## Calculated mean nearest-neighbour distance and electron affinity of films with (110) faces

Calculations with PBE in VASP 6.6.1 give the mean nearest-neighbour distance and electron affinity for the 12 films with (110) faces in the table below.

| crystal | crystal structure | film | mean nearest-neighbour distance (Å) | electron affinity (eV) |
|---|---|---|---|---|
| Pb2SeS(110) | P4/mmm | 9.0 Å | 2.944 | 3.7 |
| Mg2Si(110) | – | 11 Å, Mg at the surface | 2.718 | 3.7 |
| ZnTe(110) | zinc blende | 13.1 Å | 2.640 | 3.7 |
| AlP(110) | zinc blende | 11.7 Å | 2.356 | 4.4 |
| CaO(110) | rock salt | 6.8 Å | 2.249 | 1.5 |
| BSb(110) | zinc blende | 3.7 Å | 2.204 | 4.1 |
| CdO(110) | zinc blende | 9.1 Å | 2.176 | 5.1 |
| MgZnO2(110) | P4/mmm | 10.7 Å | 2.136 | 3.4 |
| LiCuO(110) | I4/mmm | 18.1 Å | 1.896 | 2.4 |
| LiPN2(110) | I-42d | 9.7 Å | 1.719 | 3.2 |
| SiO2(110) | I-42d | 8.9 Å | 1.597 | 4.6 |
| ScB2N3(110) | C2/m | 7.6 Å | 1.517 | 2.8 |

If we sort the crystals by electron affinity, their mean nearest-neighbour distance follows no clear pattern. The mean nearest-neighbour distance is largest for Pb2SeS(110), at 2.944 Å, and smallest for ScB2N3(110), at 1.517 Å.